Using UPET with PET-MAD-S 1.6, elastic constant C11 and density were computed for 14 crystals of space group P4/mmm that contain molybdenum, and these values make up the table below.

```
crystal	C11 (GPa)	density (g/cm³)
NbMoC2	399	8.138
NbMo3	260	9.747
Ti2TaMo3	232	9.620
TaNb2Mo3	284	10.769
NbRu2Mo	245	10.681
NbPtMo2	211	12.418
NbMo5	306	9.835
Al5AgWMo	230	7.083
W3MoO12	567	6.380
Nb2RuMo	349	9.727
TiRu2Mo	307	9.836
W3MoSe12	176	5.659
ReMoO6	595	5.872
W3MoS12	240	4.228
```

If the crystals are sorted by elastic constant C11, the density column does not follow in any clear way. Along W3MoO12 567 GPa, W3MoS12 240 GPa, W3MoSe12 176 GPa, where one element moves down its group, the elastic constant C11 goes down with each step.